Results for films that contain aluminium: ionisation energy, electron affinity and band gap

The table below lists 13 films that contain aluminium with their ionisation energy, electron affinity and band gap. All values were calculated with rSCAN in GPAW. For the geometry, we used structures that had already been relaxed with PBE.

| crystal | crystal structure | film | ionisation energy (eV) | electron affinity (eV) | band gap (eV) |
|---|---|---|---|---|---|
| AlB2SbP2(11-20) | P3m1 | 7.2 Å | 5.1 | 4.6 | 0.519 |
| AlGaAsN(11-20) | P3m1 | 7.2 Å | 5.3 | 4.6 | 0.723 |
| GaAlSb2(11-20) | R3m | 11.0 Å | 5.0 | 4.1 | 0.819 |
| AlSb(110) | zinc blende | 17.6 Å | 5.1 | 4.2 | 0.934 |
| Al2Rh4S9(0001) | – | 8 Å, Al at the surface | 6.5 | 5.4 | 1.055 |
| Al3SbAsP(11-20) | P3m1 | 8.2 Å | 5.4 | 4.3 | 1.179 |
| AlGaSbP(11-20) | R3m | 8.3 Å | 5.3 | 4.1 | 1.221 |
| Al5In2N7(11-20) | – | 11 Å, In at the surface | 5.3 | 3.7 | 1.571 |
| AlGa2P3(100) | Cmc2_1 | 17.5 Å | 5.8 | 3.9 | 1.899 |
| AlGa2As3(100) | Imm2 | 4.1 Å | 5.7 | 3.7 | 2.012 |
| AlP(11-20) | wurtzite | 11.7 Å | 6.1 | 3.9 | 2.195 |
| AlBN2(11-20) | R3m | 8.6 Å | 5.3 | 2.3 | 2.973 |
| AlN(11-20) | – | 11 Å, Al at the surface | 6.1 | 2.6 | 3.463 |

Looking at the band gap column, the values range from 0.519 eV for AlB2SbP2(11-20) up to 3.463 eV for AlN(11-20). The electron affinity and the band gap tend to move in opposite directions: where the electron affinity is larger, the band gap is usually smaller. An exception: Al3SbAsP(11-20) has an electron affinity of 4.3 eV and GaAlSb2(11-20) one of 4.1 eV, so the electron affinity of Al3SbAsP(11-20) is larger. Even so, the band gap of Al3SbAsP(11-20) (1.179 eV) is larger than that of GaAlSb2(11-20) (0.819 eV). If you take only the 5 crystals that contain antimony, the mean band gap is 0.934 eV, compared with 1.986 eV for the rest.